Below are 10 films with (010) faces. For each, the ionisation energy, surface energy, electron affinity and minimum direct gap were calculated. The calculations used r2SCAN in the unnamed code.

```
crystal           crystal structure    film  ionisation energy (eV)  surface energy (J/m²)  electron affinity (eV)  minimum direct gap (eV)
ZnCdTe2(010)                     Cm   8.8 Å                   5.506                    0.3                   3.463                      2.0
Sc2TeS2(010)                   Immm   7.6 Å                   5.591                    0.4                   4.130                      1.6
Al2Ga3InSb6(010)                 Cm  13.1 Å                   4.830                    0.6                   3.985                      1.0
GaAlP2(010)                  Pmc2_1   6.7 Å                   5.738                    0.9                   3.611                      2.1
Al2Ga2AsP3(010)                  Cm   5.9 Å                   5.698                    1.0                   4.969                      0.7
LuTaO4(010)                      Pc  15.1 Å                   7.640                    1.1                   3.471                      4.2
Lu2YN3(010)                    Immm   9.6 Å                   3.224                    1.2                   2.766                      0.5
ZrO2(010)                    Pca2_1  15.2 Å                   7.324                    1.9                   3.433                      4.0
Na2LiRh3O6(010)                C2/m   9.4 Å                   3.628                    2.0                   3.446                      0.2
ScInN2(010)                    C2/m   6.5 Å                   4.453                    2.2                   3.892                      0.6
```

In minimum direct gap, LuTaO4(010) leads the table with 4.2 eV. Na2LiRh3O6(010) comes last with 0.2 eV. Crystals with a larger minimum direct gap mostly have a higher ionisation energy as well. Check ZnCdTe2(010) and Al2Ga2AsP3(010) for yourself. ZnCdTe2(010) has the larger minimum direct gap (2.0 eV, against 0.7 eV for Al2Ga2AsP3(010)), yet its ionisation energy (5.506 eV) is lower than that of Al2Ga2AsP3(010) (5.698 eV). Split the table in two. The 3 crystals that contain oxygen average 2.8 eV in minimum direct gap. The others average 1.2 eV.